The following 10 point defects in crystals that contain antimony were calculated with PBEsol in VASP. The table gives their defect formation energy and density of states near the Fermi level.

```
crystal    crystal structure                                                defect  defect formation energy (eV)  DOS within 0.4 eV of the Fermi level (states/eV per atom)
BaPtSb                 P-6m2                          Sb vacancy, cell of 23 atoms                           3.0                                                        0.5
Ga3BSbP3                P3m1      P-on-Ga antisite (site 2 of 3), cell of 32 atoms                           2.2                                                        0.2
La5Sb3              P6_3/mcm                     La interstitial, cell of 33 atoms                           1.1                                                        1.0
Ni3Pt3Sb2              P-4m2  Sb vacancy (next to 4 Ni and 8 Pt), cell of 31 atoms                           0.6                                                        0.7
AlInSbN                 P3m1                   In-on-Sb antisite, cell of 36 atoms                           0.5                                                        0.2
BeAuSb                Cmc2_1                   Au-on-Sb antisite, cell of 24 atoms                           0.5                                                        0.2
Ta2AgSb3               P-4m2                          Ag vacancy, cell of 23 atoms                           0.5                                                        0.6
AlIn3SbN3               Pmm2                   Al-on-Sb antisite, cell of 32 atoms                           0.2                                                        0.1
BaCaSb4                   Pm     Ca-on-Sb antisite (site 1 of 4), cell of 24 atoms                          -0.1                                                        0.3
Ru3Sb             Cu3Au type                   Ru-on-Sb antisite, cell of 32 atoms                          -2.1                                                        1.3
```

Of the crystals in the table, the Sb vacancy in BaPtSb has the highest defect formation energy, at 3.0 eV, and the Ru-on-Sb antisite in Ru3Sb has the lowest defect formation energy, at -2.1 eV. The defect formation energy and the density of states near the Fermi level show no clear relation in this table.

Only neutral defects are considered, and atoms are exchanged with the pure elements in the energies given.